For 9 crystals of space group R3m that contain germanium, we calculated Fermi velocity, density of states near the Fermi level and volume per atom with LDA, using SIESTA. The results are given in the following table. As LDA usually yields slightly smaller volumes than measured, the resulting densities are slightly higher than measured ones.

```
crystal   mean Fermi velocity (×10⁵ m/s)  DOS within 0.2 eV of the Fermi level (states/eV per atom)  volume per atom (Å³)
GePbBiAs                           10.60                                                       0.32                27.816
GePbSbAs                           10.42                                                       0.32                26.962
NbGe2Sb                             3.42                                                       0.61                20.166
TaGe2Sb                             3.76                                                       0.57                20.115
GePbSeC                             8.10                                                       0.35                19.383
VGe2Sb                              2.48                                                       0.76                19.143
NbGeSnC                             6.72                                                       0.45                18.623
TiMoGe                              3.19                                                       0.90                16.915
VGaGe2                              4.49                                                       0.66                16.126
```

The Fermi velocity ranges from 2.48 ×10⁵ m/s for VGe2Sb to 10.60 ×10⁵ m/s for GePbBiAs. When the crystals are compared pairwise, the one with the higher Fermi velocity mostly has the lower density of states near the Fermi level. Not every pair follows the rule. For TiMoGe the Fermi velocity is 3.19 ×10⁵ m/s and for VGe2Sb it is 2.48 ×10⁵ m/s, yet the density of states near the Fermi level of TiMoGe (0.90 states/eV per atom) is higher than that of VGe2Sb (0.76 states/eV per atom). For VGe2Sb 2.48 ×10⁵ m/s, NbGe2Sb 3.42 ×10⁵ m/s, TaGe2Sb 3.76 ×10⁵ m/s, where a single element is exchanged for heavier members of its group, each step raises the Fermi velocity. The mean Fermi velocity is 4.01 ×10⁵ m/s for the crystals outside the group of 3 that contain lead, and 9.71 ×10⁵ m/s within that group.